I computed mean nearest-neighbour distance and formation energy for 9 crystals of three elements with revPBE, using GPAW 26.7.0. The results are in the table. The mean atomic mass is not a calculated result. It follows from the formula.

\begin{tabular}{lrrr}
\hline
crystal & mean nearest-neighbour distance (Å) & mean atomic mass (u) & formation energy (eV/atom) \\
\hline
AlInO3 (R-3c) & 1.9778 & 38.0 & -1.985 \\
Hf3P2S3 (P-62m) & 2.5777 & 86.7 & -1.074 \\
HfTaC2 (P4/mmm) & 2.2845 & 95.9 & -0.831 \\
Al3GaP4 (P-43m) & 2.3997 & 34.3 & -0.579 \\
TiMoC (P3m1) & 2.1267 & 51.9 & -0.491 \\
Ni2PdSn (F-43m) & 2.6687 & 85.6 & -0.168 \\
MgAl2C2 (P-3m1) & 2.1252 & 20.5 & -0.106 \\
AlIn3N4 (Cm) & 2.0496 & 53.4 & -0.073 \\
BeCuAs (P6\_3/mmc) & 2.4004 & 49.2 & 0.173 \\
\hline
\end{tabular}

Of all entries, BeCuAs has the highest formation energy (0.173 eV/atom) and AlInO3 the lowest (-1.985 eV/atom). The mean atomic mass does not track the formation energy here, as far as I can see.